A table of density of states near the Fermi level and work function for films with (101) faces

We calculated the density of states near the Fermi level and work function of 12 films with (101) faces with r2SCAN+SOC, using the unnamed plane-wave code, and collected the results in the table. All structures had first been relaxed with a separate method, r2SCAN.

```
crystal	crystal structure	film	DOS within 0.2 eV of the Fermi level (states/eV per atom)	work function (eV)
Ni4Mo(101)	I4/m	6.0 Å	1.236	4.8
Ta3WMo2(101)	P4/mmm	6.1 Å	0.804	3.9
Ti2Pd(101)	I4/mmm	11.8 Å	0.927	3.2
Nb8Au(101)	I4/mmm	6.4 Å	1.039	3.7
V4W3(101)	I4/mmm	9.1 Å	0.995	4.0
Th2Al(101)	I4/mcm	4.5 Å	1.513	3.2
Th3Si2(101)	P4/mbm	3.6 Å	1.207	3.1
Sc3AuRu2(101)	P4/mmm	12.3 Å	0.491	3.3
Ta5W4Mo(101)	P4/mmm	12.6 Å	0.682	4.0
Zr2TaGe2(101)	P4/mbm	9.9 Å	0.597	3.8
Ti5Ru4W(101)	P4/mmm	9.0 Å	0.580	3.7
Al3CuRu2(101)	P4/mmm	11.4 Å	0.399	3.9
```

In this table, work function and density of states near the Fermi level show no clear relation. The highest density of states near the Fermi level in the table belongs to Th2Al(101) (1.513 states/eV per atom), the lowest to Al3CuRu2(101) (0.399 states/eV per atom). Averaged over the 3 crystals that contain ruthenium, the density of states near the Fermi level is 0.490 states/eV per atom. The remaining crystals average 1.000 states/eV per atom.